Using evGW0@PBEsol in VASP, we calculated the band gaps of 9 crystals that contain aluminium, and the results are listed below. Structure relaxation was done separately, with HSE06, ahead of the calculations reported here. Unlike the other columns, the mean atomic mass comes straight from the formula rather than from the calculations.

```
crystal,structure,mean atomic mass (u),band gap (eV)
Al7GaP4N4,P1,27,1.060
Al3B3SbP2N3,P31m,28,1.406
YAl2InN4,P2/m,39,2.368
YScAlInN4,P2/m,41,2.608
AlCuSe2,I-42d,62,2.079
Al3Ga3Sb2As3P,Cm,66,1.349
AlCuTe2,Pmn2_1,86,0.717
AlCuTe2,P-4m2,86,1.520
AlCuTe2,I-42d,86,2.151
```

Knowing the mean atomic mass of a crystal in this set tells you little about its band gap. On average, the band gap is 1.272 eV for the 3 crystals that contain phosphorus, and 1.907 eV for the others. The largest band gap in the table belongs to YScAlInN4 (2.608 eV). The smallest band gap belongs to AlCuTe2 (Pmn2_1) (0.717 eV).